# Crystals that contain silver: density and volume per atom

For 9 crystals that contain silver, the table lists density and volume per atom as calculated at the PBEsol level in GPAW. The mean atomic mass column comes from the formula alone, not from the calculations.

| crystal | mean atomic mass (u) | density (g/cm³) | volume per atom (Å³) |
|---|---|---|---|
| Hf2Ag (I4/mmm) | 155 | 12.896 | 19.951 |
| Ag3Sb (P6_3/mmc) | 111 | 9.168 | 20.166 |
| Al2Ni2Cu3Ag3 (Pm) | 69 | 8.393 | 13.565 |
| CsRbAgBiF6 (F-43m) | 65 | 5.406 | 19.942 |
| AlAgTeSe (I2_12_12_1) | 85 | 5.275 | 26.871 |
| Cs2AgAsBr6 (Fm-3m) | 93 | 4.872 | 31.632 |
| Rb2AgSbI6 (P4/mmm) | 116 | 4.627 | 41.705 |
| Cs2InAgBr2Cl4 (I4/mmm) | 79 | 4.449 | 29.488 |
| Rb2InAgBr3Cl3 (Fmm2) | 74 | 4.147 | 29.620 |

I see a general tendency for the volume per atom to decrease as the density increases. Hf2Ag and Al2Ni2Cu3Ag3 go against this: Hf2Ag has the higher density of the two (12.896 g/cm³ against 8.393 g/cm³), yet its volume per atom is larger (19.951 Å³ against 13.565 Å³). Although the atoms of Hf2Ag take up more room than those of Al2Ni2Cu3Ag3, Hf2Ag has the higher density. This follows from the mean atomic mass, which is 155 u for Hf2Ag and 69 u for Al2Ni2Cu3Ag3. The larger mass outweighs the larger volume.